# Crystals of two elements and their calculated maximum zone-centre phonon frequency without LO shift, minimum optical phonon frequency and volume per atom

The table below gives the maximum zone-centre phonon frequency without LO shift, minimum optical phonon frequency and volume per atom of 7 crystals of two elements. I calculated all values with vdW-DF-C09 in SIESTA.

| crystal | max. phonon at Γ, no LO shift (cm⁻¹) | min. optical phonon at Γ (cm⁻¹) | volume per atom (Å³) |
|---|---|---|---|
| FeBr2 (rutile) | 212 | -42 | 23.11 |
| Sn5C3 (P-43m) | 471 | 69 | 20.68 |
| CaTe (NiAs type) | 263 | 92 | 31.42 |
| IrO2 (rutile) | 765 | 152 | 10.60 |
| NbP (WC type) | 370 | 342 | 15.77 |
| MoP (WC type) | 412 | 410 | 14.35 |
| CaH2 (fluorite) | 971 | 684 | 12.97 |

A larger volume per atom usually goes with a lower maximum zone-centre phonon frequency without LO shift in this table. The tendency does not hold for Sn5C3 and NbP. The volume per atom is 20.68 Å³ for Sn5C3 and 15.77 Å³ for NbP, so it is larger for Sn5C3, whereas the maximum zone-centre phonon frequency without LO shift of Sn5C3 (471 cm⁻¹) is higher than that of NbP (370 cm⁻¹). The volume per atom ranges from 10.60 Å³ for IrO2 to 31.42 Å³ for CaTe.

The phonon frequencies are tabulated below. By the usual convention, a negative value marks an imaginary frequency, which indicates that the structure is not stable in this arrangement.